## Computed densities for a set of crystals that contain indium

The following table reports calculated densities for 10 crystals that contain indium, obtained with PBE in VASP. The mean atomic mass is determined by the composition and is therefore not an outcome of the calculations.

| crystal | density (g/cm³) | mean atomic mass (u) |
|---|---|---|
| In4CoAu (R-3m) | 8.9 | 119.20 |
| LuInO3 (C2/m) | 8.1 | 67.56 |
| SrMnIn2 (I4/mmm) | 5.6 | 93.05 |
| Sc6AlIn3N10 (Amm2) | 5.5 | 39.06 |
| In6Sb5As (Cm) | 5.4 | 114.39 |
| LiIn2Ge2 (I4_1/amd) | 5.3 | 76.37 |
| Ga2In2AsP3 (Amm2) | 4.6 | 67.12 |
| AlGaInB3P3N3 (P3) | 4.2 | 31.57 |
| Al3InAs4 (Amm2) | 4.1 | 61.93 |
| InH3 (ReO3 type) | 3.4 | 29.46 |

The density ranges from 3.4 g/cm³ for InH3 to 8.9 g/cm³ for In4CoAu. In general, the mean atomic mass increases with the density, so that a higher density mostly goes along with a higher mean atomic mass. Comparing LuInO3 and In6Sb5As shows a deviation from this behaviour, since LuInO3 combines a higher density (8.1 g/cm³ against 5.4 g/cm³) with a mean atomic mass that is lower (67.56 u against 114.39 u). In6Sb5As has the heavier atoms, yet it is less dense than LuInO3. The reason is the volume per atom, 35.326 Å³ for In6Sb5As and 13.903 Å³ for LuInO3, which rises by more than the mass does, and density is simply the mean atomic mass divided by this volume. Another deviation is found when Sc6AlIn3N10 is compared with LiIn2Ge2. The higher density belongs to Sc6AlIn3N10 (5.5 g/cm³, compared with 5.3 g/cm³ for LiIn2Ge2), but the mean atomic mass of Sc6AlIn3N10, 39.06 u, is lower than that of LiIn2Ge2, 76.37 u. The comparison between LiIn2Ge2 and Sc6AlIn3N10 is settled by the space each atom occupies. With a volume per atom of 24.116 Å³ against 11.770 Å³, the atoms of LiIn2Ge2 are spread more widely, so that LiIn2Ge2 is the less dense crystal even though its atoms are heavier, since density is mean atomic mass over volume per atom. Sc6AlIn3N10 and In6Sb5As have nearly the same density (5.5 g/cm³ and 5.4 g/cm³) but clearly different values of the mean atomic mass (39.06 u and 114.39 u).